Calculated minimum direct gap and volume per atom of crystals of space group Pm

For 12 crystals of space group Pm, the minimum direct gap and volume per atom were calculated with PBEsol using SIESTA. The results are collected in the following table.

```
crystal     minimum direct gap (eV)  volume per atom (Å³)
Si5SnN8                       3.025                 11.37
V3In3N8                       1.353                 14.68
Si7Ge                         0.334                 20.58
Zn3HgS4                       1.254                 20.99
TaNbO5                        2.320                 13.76
YAl3N4                        2.983                 12.19
MgZnO2                        1.708                 11.96
Ga2In2AsP3                    0.244                 23.83
Pb2SeSO6                      2.760                 14.93
Si5Ge3                        0.651                 21.28
Cd2SeSO6                      3.033                 12.67
Cd4TeSe2S                     0.504                 28.30
```

Cd4TeSe2S shows the largest volume per atom, 28.30 Å³, whereas Si5SnN8 shows the smallest, 11.37 Å³. A larger minimum direct gap generally goes together with a smaller volume per atom in this table. Comparing Pb2SeSO6 with MgZnO2 gives a counterexample. The minimum direct gap is larger for Pb2SeSO6 (2.760 eV against 1.708 eV), while the volume per atom is larger (14.93 Å³ against 11.96 Å³). Averaged over the 3 crystals that contain nitrogen, the volume per atom is 12.75 Å³. For the others the average is 18.70 Å³.